## Ionisation energy, surface energy and minimum direct gap of films that contain tellurium

Let's look at 7 films that contain tellurium. We use GPAW with r2SCAN to calculate their ionisation energy, surface energy and minimum direct gap, and the table sums them up.

| crystal | crystal structure | film | ionisation energy (eV) | surface energy (J/m²) | minimum direct gap (eV) |
|---|---|---|---|---|---|
| Sc2GeTe4(100) | I-4m2 | 5.9 Å | 5.069 | 0.2 | 1.383 |
| SnPbTe2(110) | P4/mmm | 9.5 Å | 4.212 | 0.2 | 0.454 |
| Zn3Te2Se(11-20) | P3m1 | 4.3 Å | 5.762 | 0.3 | 2.894 |
| Cd2TeS(11-20) | R3m | 8.7 Å | 5.803 | 0.3 | 1.802 |
| MgZnTe2(11-20) | R3m | 8.8 Å | 5.796 | 0.3 | 2.622 |
| Bi2TeO2(101) | I4/mmm | 11.4 Å | 4.164 | 0.4 | 1.099 |
| MgTe(110) | rock salt | 16.7 Å | 4.944 | 0.5 | 0.995 |

Minimum direct gap and ionisation energy tend to move together here: a larger minimum direct gap usually comes with a higher ionisation energy. Compare Zn3Te2Se(11-20) with Cd2TeS(11-20). With 2.894 eV against 1.802 eV, Zn3Te2Se(11-20) has the larger minimum direct gap, yet its ionisation energy of 5.762 eV comes out lower than the 5.803 eV we find for Cd2TeS(11-20). Of all these crystals, SnPbTe2(110) shows the smallest minimum direct gap at 0.454 eV, while Zn3Te2Se(11-20) reaches 2.894 eV, the largest minimum direct gap here.